Net spin moment per atom and band gap on the k-point mesh of crystals of space group P2_1/m

Using r2SCAN in VASP 6.6.1, the net spin moment per atom and band gap on the k-point mesh were calculated for 6 crystals of space group P2_1/m, and the results are tabulated below. The geometries used were relaxed with PBE+U in advance. A gap below 0.1 eV counts as zero. The mean atomic mass column follows directly from each formula and was not calculated.

```
crystal	mean atomic mass (u)	net moment per atom (μB)	gap on the k-point mesh (eV)
TiMnO3F2	27	0.4	0.00
VNiP2O8	25	0.1	0.69
Fe2OsReO8	51	0.6	0.00
SrVF7	30	0.0	2.42
FeSnP2O8	30	0.0	0.14
K2MnFeF6	30	0.0	1.31
```

As a tendency, a larger band gap on the k-point mesh goes with a smaller net spin moment per atom. Compare VNiP2O8 with FeSnP2O8: the band gap on the k-point mesh is 0.69 eV against 0.14 eV, so larger for VNiP2O8, while the net spin moment per atom of VNiP2O8 is larger, 0.1 μB against 0.0 μB. Such calculations cannot confirm that all of these crystals can be made. Some have so far existed only on paper.